The table lists density and mean nearest-neighbour distance for 9 crystals that contain nickel, calculated with MACE-MPA-0 in MACE 0.3.16.

| crystal | structure | density (g/cm³) | mean nearest-neighbour distance (Å) |
|---|---|---|---|
| CoNiRuGe6 | Imm2 | 7.5 | 2.4730 |
| MgNiO2 | P3m1 | 4.9 | 2.1237 |
| Zr2HfAl3Ni3 | Amm2 | 7.2 | 2.5740 |
| HfNiPb5 | P4/mmm | 11.6 | 2.9854 |
| Ni4SiGe3 | Pm | 7.5 | 2.3351 |
| Ca2Ni6P5 | I4/mmm | 5.4 | 2.3818 |
| Co3Ni3WMo | P3m1 | 11.2 | 2.4898 |
| YNiBC | P4/nmm | 5.8 | 1.8811 |
| GdMg2Ni9 | R-3m | 7.6 | 2.5043 |

The density ranges from 4.9 g/cm³ for MgNiO2 to 11.6 g/cm³ for HfNiPb5. In most cases a higher density comes with a larger mean nearest-neighbour distance. Not every pair follows this. For Co3Ni3WMo the density is 11.2 g/cm³, for Zr2HfAl3Ni3 it is 7.2 g/cm³, yet the mean nearest-neighbour distance of Co3Ni3WMo, at 2.4898 Å, is smaller than the 2.5740 Å of Zr2HfAl3Ni3.